The table lists the Fermi velocity and volume per atom of 9 crystals of two elements, calculated with LDA in GPAW 26.7.0.

| crystal | mean Fermi velocity (×10⁵ m/s) | volume per atom (Å³) |
|---|---|---|
| TiH2 (fluorite) | 2.0 | 6.8 |
| VH (rock salt) | 3.2 | 7.3 |
| MoB (WC type) | 4.3 | 10.9 |
| Ca2N (R-3m) | 4.5 | 22.3 |
| AlMo (WC type) | 5.9 | 14.9 |
| TaS (NiAs type) | 6.0 | 14.7 |
| ScSb (rock salt) | 7.0 | 23.6 |
| PdGe (NiAs type) | 7.2 | 16.1 |
| GaAg (CsCl type) | 11.4 | 16.2 |

The volume per atom ranges from 6.8 Å³ for TiH2 to 23.6 Å³ for ScSb. Where the volume per atom is larger, the Fermi velocity is mostly higher as well. Ca2N is an exception: its volume per atom is larger than that of TaS (22.3 Å³ against 14.7 Å³), yet its Fermi velocity is lower (4.5 ×10⁵ m/s against 6.0 ×10⁵ m/s). For PdGe the volume per atom is 16.1 Å³ and the Fermi velocity is 7.2 ×10⁵ m/s. For GaAg they are 16.2 Å³ and 11.4 ×10⁵ m/s, so only the Fermi velocity differs clearly.

With LDA, calculated volumes usually come out slightly small and densities correspondingly slightly high.